A look at lattice parameter c and net spin moment per atom across crystals of space group Pnma

This table lists lattice parameter c and net spin moment per atom for 7 crystals of space group Pnma, all calculated with LDA in VASP 6.6.1.

| crystal | c (Å) | net moment per atom (μB) |
|---|---|---|
| MnIrSi | 7.13 | 0.97 |
| MnCuP | 6.87 | 0.37 |
| MnCoSi | 6.68 | 0.73 |
| MnNiP | 6.61 | 0.58 |
| MnCoP | 6.53 | 0.82 |
| CaMnO3 | 5.16 | 0.59 |
| VOF | 5.07 | 0.67 |

Between lattice parameter c and net spin moment per atom there's no clear relation in this table.